What follows is a table of lattice parameter a, elastic constant C13, elastic constant C33 and elastic constant C12 for 17 crystals with the hcp structure, computed with PET-OMAD-S in UPET.

```json
[
  {"crystal": "Re", "a (Å)": 2.751, "C13 (GPa)": 238, "C33 (GPa)": 502.42, "C12 (GPa)": 254.5},
  {"crystal": "Rh", "a (Å)": 2.678, "C13 (GPa)": 217, "C33 (GPa)": 477.12, "C12 (GPa)": 164.9},
  {"crystal": "Tc", "a (Å)": 2.722, "C13 (GPa)": 191, "C33 (GPa)": 464.16, "C12 (GPa)": 230.8},
  {"crystal": "Ta", "a (Å)": 2.922, "C13 (GPa)": 174, "C33 (GPa)": 282.44, "C12 (GPa)": 680.1},
  {"crystal": "Pd", "a (Å)": 2.719, "C13 (GPa)": 141, "C33 (GPa)": 285.17, "C12 (GPa)": 202.8},
  {"crystal": "Ag", "a (Å)": 2.854, "C13 (GPa)": 81, "C33 (GPa)": 183.22, "C12 (GPa)": 89.5},
  {"crystal": "Ti", "a (Å)": 2.902, "C13 (GPa)": 69, "C33 (GPa)": 195.64, "C12 (GPa)": 79.1},
  {"crystal": "Zr", "a (Å)": 3.186, "C13 (GPa)": 65, "C33 (GPa)": 155.71, "C12 (GPa)": 66.4},
  {"crystal": "Al", "a (Å)": 2.825, "C13 (GPa)": 53, "C33 (GPa)": 128.16, "C12 (GPa)": 61.1},
  {"crystal": "Sc", "a (Å)": 3.279, "C13 (GPa)": 33, "C33 (GPa)": 78.96, "C12 (GPa)": 30.8},
  {"crystal": "Be", "a (Å)": 2.255, "C13 (GPa)": 32, "C33 (GPa)": 308.24, "C12 (GPa)": 39.4},
  {"crystal": "Y", "a (Å)": 3.600, "C13 (GPa)": 23, "C33 (GPa)": 64.74, "C12 (GPa)": 19.7},
  {"crystal": "Lu", "a (Å)": 3.386, "C13 (GPa)": 22, "C33 (GPa)": 98.35, "C12 (GPa)": 31.8},
  {"crystal": "Mg", "a (Å)": 3.170, "C13 (GPa)": 19, "C33 (GPa)": 67.66, "C12 (GPa)": 25.2},
  {"crystal": "Li", "a (Å)": 3.068, "C13 (GPa)": 6, "C33 (GPa)": 26.61, "C12 (GPa)": 13.2},
  {"crystal": "Na", "a (Å)": 3.725, "C13 (GPa)": 4, "C33 (GPa)": 15.82, "C12 (GPa)": 8.2},
  {"crystal": "Sr", "a (Å)": 4.190, "C13 (GPa)": 4, "C33 (GPa)": 27.30, "C12 (GPa)": 10.9}
]
```

The elastic constant C33 and the lattice parameter a mostly move in opposite directions here, with a higher elastic constant C33 usually meaning a smaller lattice parameter a. Compare Lu with Li: the elastic constant C33 is 98.35 GPa for Lu and 26.61 GPa for Li, so Lu has the higher elastic constant C33. Even so, its lattice parameter a of 3.386 Å is larger than the 3.068 Å of Li. Re and Be go against the trend as well. The elastic constant C33 of Re is higher (502.42 GPa compared with 308.24 GPa), but its lattice parameter a (2.751 Å) is larger than that of Be (2.255 Å). Sr has the largest lattice parameter a in the table, at 4.190 Å. The smallest lattice parameter a belongs to Be, at 2.255 Å.